Below are the minimum direct gaps of 8 crystals of two elements. They come from PBE calculations in FLEUR MaX-R8.1. The mean atomic mass is not a calculated result. It follows from the formula.

| crystal | structure | minimum direct gap (eV) | mean atomic mass (u) |
|---|---|---|---|
| TlI | CsCl type | 2.089 | 166 |
| CsBr | CsCl type | 4.261 | 106 |
| CaTe2 | Pa-3 | 1.802 | 98 |
| SnO2 | P4_2/nmc | 0.799 | 50 |
| ZnCl2 | rutile | 2.969 | 45 |
| SrF2 | Pnma | 6.988 | 42 |
| FeF2 | rutile | 0.445 | 31 |
| AlN | zinc blende | 3.993 | 20 |

The largest minimum direct gap in the table belongs to SrF2 (6.988 eV). The smallest minimum direct gap belongs to FeF2 (0.445 eV). We find no clear link between minimum direct gap and mean atomic mass in these crystals.